Listed below are 9 films that contain indium together with their band gap, ionisation energy and surface energy, as calculated with PBEsol using VASP.

| crystal | crystal structure | film | band gap (eV) | ionisation energy (eV) | surface energy (J/m²) |
|---|---|---|---|---|---|
| Al5InN6(010) | C2/m | 8.9 Å | 0.3 | 4.5 | 3.35 |
| GaInSbAs(11-20) | P3m1 | 10.7 Å | 0.8 | 4.8 | 0.47 |
| Ga4InAs5(100) | I-4 | 18.2 Å | 0.8 | 4.9 | 0.95 |
| In6PN5(10-10) | P31m | 16.4 Å | 0.3 | 5.0 | 1.30 |
| GaInAsN(11-20) | P3m1 | 3.7 Å | 1.8 | 5.4 | 0.50 |
| AlIn3N4(11-20) | P3m1 | 8.6 Å | 0.6 | 5.4 | 1.38 |
| Ga2InAs3(110) | Cmc2_1 | 4.0 Å | 1.9 | 5.5 | 0.48 |
| ZnIn2Se4(101) | I-42m | 15.3 Å | 0.9 | 5.8 | 0.50 |
| GaInS3(11-20) | R3c | 9.5 Å | 1.0 | 6.5 | 0.44 |

A mean band gap of 1.3 eV is found for the 5 crystals that contain gallium, compared with 0.5 eV for the rest. The table shows a tendency for the band gap to be smaller in crystals whose surface energy is higher. The trend does not hold for GaInAsN(11-20) and GaInSbAs(11-20). Although the surface energy of GaInAsN(11-20) is higher, at 0.50 J/m² compared with 0.47 J/m², its band gap is larger: 1.8 eV against 0.8 eV.